# Computed density, mean nearest-neighbour distance and net spin moment per atom across crystals of two elements

Using VASP with r2SCAN+rVV10, we computed the density, mean nearest-neighbour distance and net spin moment per atom for a set of 9 crystals of two elements, listed in the table that follows. Mean atomic masses are included for reference. They come from the formulas, not from the calculations.

```
crystal	density (g/cm³)	mean nearest-neighbour distance (Å)	mean atomic mass (u)	net moment per atom (μB)
NiO (rock salt)	6.8	2.09	37	1.00
FeCl3 (R-3)	3.0	2.38	41	1.25
NiCl2 (R-3m)	3.7	2.39	43	0.67
CoCl2 (CdI2 type)	3.5	2.43	43	1.00
VSe2 (P6_3/mmc)	5.6	2.49	70	0.33
MnCo3 (Cu3Au type)	8.3	2.54	58	2.24
MoBr3 (P6_3/mcm)	4.9	2.59	84	0.57
FePt (P4/mmm)	15.1	2.66	125	0.00
TmSb (zinc blende)	5.9	2.99	145	1.00
```

The largest mean nearest-neighbour distance belongs to TmSb and the smallest mean nearest-neighbour distance to NiO, with 2.99 Å and 2.09 Å respectively. Crystals with a larger mean nearest-neighbour distance mostly have a higher mean atomic mass as well, though the trend is not strict. Not every crystal fits, though. MnCo3 has a mean nearest-neighbour distance of 2.54 Å against 2.49 Å for VSe2, but its mean atomic mass, at 58 u, is lower than the 70 u of VSe2.